**Results for crystals of space group P6_3mc that contain carbon: band gap, formation energy and density of states near the Fermi level**

Here we turn to 8 crystals of space group P6_3mc that contain carbon. Their band gap, formation energy and density of states near the Fermi level, as listed in the table, come from calculations with LDA performed in GPAW 26.7.0. Only the mean atomic mass is independent of the calculations. It is obtained from the formula of each crystal.

| crystal | band gap (eV) | formation energy (eV/atom) | mean atomic mass (u) | DOS within 0.2 eV of the Fermi level (states/eV per atom) |
|---|---|---|---|---|
| Ge3C | 0.000 | 0.5727 | 57.48 | 0.177 |
| MoSiC2 | 0.000 | 0.2875 | 37.01 | 0.355 |
| NbSiC2 | 0.000 | 0.1283 | 36.25 | 0.418 |
| MoC | 0.000 | 0.1182 | 53.98 | 0.417 |
| TaSiC2 | 0.000 | 0.0999 | 58.26 | 0.341 |
| TiVWC | 0.000 | -0.1626 | 73.67 | 1.064 |
| TiRuWC | 0.000 | -0.3688 | 86.20 | 0.624 |
| TiAlWC | 0.000 | -0.5340 | 67.67 | 0.411 |

Broadly speaking, mean atomic mass and formation energy move in opposite directions: the crystals whose mean atomic mass is higher mostly show a lower formation energy. Counter to this trend, the mean atomic mass of Ge3C (57.48 u) is higher than that of NbSiC2 (36.25 u), and yet the formation energy of Ge3C (0.5727 eV/atom) is higher than that of NbSiC2 (0.1283 eV/atom). Similar as they are in mean atomic mass (57.48 u for Ge3C, 58.26 u for TaSiC2), these two crystals are far apart in formation energy (0.5727 eV/atom and 0.0999 eV/atom). The 3 crystals that contain titanium have a mean formation energy of -0.3551 eV/atom, compared with 0.2413 eV/atom for the rest.